Overview of the entropy at 298 K, mean nearest-neighbour distance and shear modulus of crystals of four elements

Using UPET with PET-OMAD-S, I obtained the entropy at 298 K, mean nearest-neighbour distance and shear modulus of 9 crystals of four elements, listed in the table below.

```
crystal              entropy at 298 K (J/(K·mol of atoms))  mean nearest-neighbour distance (Å)  shear modulus (GPa)
Li4MgZn3As4 (P-43m)                                  29.45                                2.561                   39
K3La2YTe6 (C2/m)                                     47.89                                3.198                   13
YScInN3 (P3m1)                                       20.85                                2.308                   98
LiGa2CuTe4 (I-4)                                     39.36                                2.596                   17
ScGaAsP (R3m)                                        32.24                                2.435                    9
Lu3YNi4Sb4 (P-43m)                                   36.58                                2.685                   55
NaLi2Co3O6 (C2/m)                                    14.10                                1.954                   95
Al2CuAgS4 (I-4)                                      29.46                                2.295                   25
BaMo2PbO8 (I-4)                                      26.61                                1.925                   21
```

The lowest entropy at 298 K in this set is that of NaLi2Co3O6 (14.10 J/(K·mol of atoms)), and the highest is that of K3La2YTe6 (47.89 J/(K·mol of atoms)). Crystals with a higher entropy at 298 K tend to have a larger mean nearest-neighbour distance as well, although the trend is not without exceptions. For LiGa2CuTe4 and Lu3YNi4Sb4, the trend is reversed: LiGa2CuTe4 has the higher entropy at 298 K of the two (39.36 J/(K·mol of atoms) and 36.58 J/(K·mol of atoms)), but the mean nearest-neighbour distance of LiGa2CuTe4 (2.596 Å) is smaller than that of Lu3YNi4Sb4 (2.685 Å).